In this exercise we look at 8 single layers that contain chlorine. Their effective hole mass, mean nearest-neighbour distance and band gap were calculated with r2SCAN, using the unnamed code, and are listed in the table.

```
crystal	hole mass (mₑ)	mean nearest-neighbour distance (Å)	band gap (eV)
RbNbCl6	1.4	2.51	2.498
Zr4IN4Cl3	0.5	2.33	2.231
Zr8IBrN8Cl6	0.5	2.32	2.239
Zr4BrN4Cl3	0.5	2.31	2.246
Sn2PNCl2	0.3	2.23	0.959
Sn2AsPCl2	0.2	2.41	1.930
Sn2SbPCl2	0.2	2.44	1.105
Sn2BiPCl2	0.1	2.45	0.661
```

On the whole, the effective hole mass is larger where the band gap is larger. Sn2AsPCl2 goes against this tendency. Its band gap is larger than that of Sn2PNCl2 (1.930 eV against 0.959 eV), yet its effective hole mass, 0.2 mₑ, is smaller than the 0.3 mₑ of Sn2PNCl2.